# Table of transverse speed of sound, longitudinal speed of sound and volume per atom for crystals of space group Fmm2

For 18 crystals of space group Fmm2 we computed the transverse speed of sound, longitudinal speed of sound and volume per atom at the PET-MAD-S 1.6 level in UPET. The results are given in the following table.

| crystal | transverse speed of sound (km/s) | longitudinal speed of sound (km/s) | volume per atom (Å³) |
|---|---|---|---|
| TiZnCu2Se2S2 | 2.05 | 4.62 | 20.296 |
| Ta2W2CN3 | 3.42 | 5.83 | 10.574 |
| TaWMoSi6 | 4.33 | 6.78 | 13.621 |
| Cu2HgSiSe2S2 | 2.13 | 4.18 | 20.869 |
| W2MoSi5Ge | 4.24 | 6.69 | 13.583 |
| Sc6GaInN8 | 3.99 | 7.53 | 13.219 |
| ZnCd3Te2Se2 | 1.75 | 3.46 | 30.230 |
| Cu12Sn3Sb | 2.00 | 4.15 | 14.148 |
| Al3InSb2P2 | 2.80 | 5.05 | 25.913 |
| Ga2In2SbP3 | 2.67 | 4.74 | 24.862 |
| Mg2Ge2SeC2S | 3.41 | 6.11 | 17.436 |
| Ta2W2C3N | 3.49 | 5.92 | 10.843 |
| Zn3CdTe2Se2 | 2.02 | 3.79 | 27.042 |
| Pb2SeS3 | 1.90 | 3.52 | 24.837 |
| Zn2AlAgSe2S2 | 2.28 | 4.55 | 21.969 |
| ZnCu2PbSe2S2 | 2.02 | 4.03 | 22.284 |
| V3GeTe5Se | 2.61 | 4.52 | 21.045 |
| ScAl3Ga4P8 | 3.31 | 6.24 | 21.124 |

Looking at the volume per atom, ZnCd3Te2Se2 comes out on top with 30.230 Å³, and Ta2W2CN3 comes last with 10.574 Å³. On the whole, the transverse speed of sound goes down as the volume per atom goes up: where the volume per atom is larger, the transverse speed of sound is mostly lower. The trend does not hold for Al3InSb2P2 and Cu12Sn3Sb. The volume per atom is 25.913 Å³ for Al3InSb2P2 and 14.148 Å³ for Cu12Sn3Sb, while the transverse speed of sound is 2.80 km/s for Al3InSb2P2, which is higher than the 2.00 km/s of Cu12Sn3Sb. A further exception shows up for TaWMoSi6 and Ta2W2CN3. With 13.621 Å³ against 10.574 Å³, TaWMoSi6 has the larger volume per atom of the two, while its transverse speed of sound (4.33 km/s) is higher than that of Ta2W2CN3 (3.42 km/s). With volumes per atom of 20.869 Å³ and 21.124 Å³, Cu2HgSiSe2S2 and ScAl3Ga4P8 are almost level, but the transverse speed of sound separates them clearly: 2.13 km/s against 3.31 km/s.